For 13 crystals of space group Pm that contain oxygen, we collect here the Poisson's ratio and density as calculated with PBEsol using the unnamed code.

| crystal | Poisson's ratio | density (g/cm³) |
|---|---|---|
| Lu3YO6 | 0.363 | 9.3 |
| Bi4IBr3O4 | 0.269 | 7.8 |
| MgZnBi4O12 | 0.273 | 7.7 |
| TaSbO5 | 0.333 | 6.6 |
| HfGeSn2O8 | 0.379 | 6.5 |
| YCd2BiBr2O4 | 0.311 | 5.9 |
| BiSbAs2O8 | 0.234 | 5.7 |
| Mg4ZnCdO6 | 0.263 | 5.1 |
| WMoSn2O10 | 0.267 | 5.0 |
| Al2Cu2SO3 | 0.368 | 4.9 |
| Mg2ZnCdO4 | 0.365 | 4.7 |
| Al2Cu2S3O | 0.326 | 4.1 |
| Li6AsPO8 | 0.260 | 2.8 |

Among these crystals, Lu3YO6 has the highest density at 9.3 g/cm³, while Li6AsPO8 has the lowest at 2.8 g/cm³. No obvious connection between the density and the Poisson's ratio emerges from these values.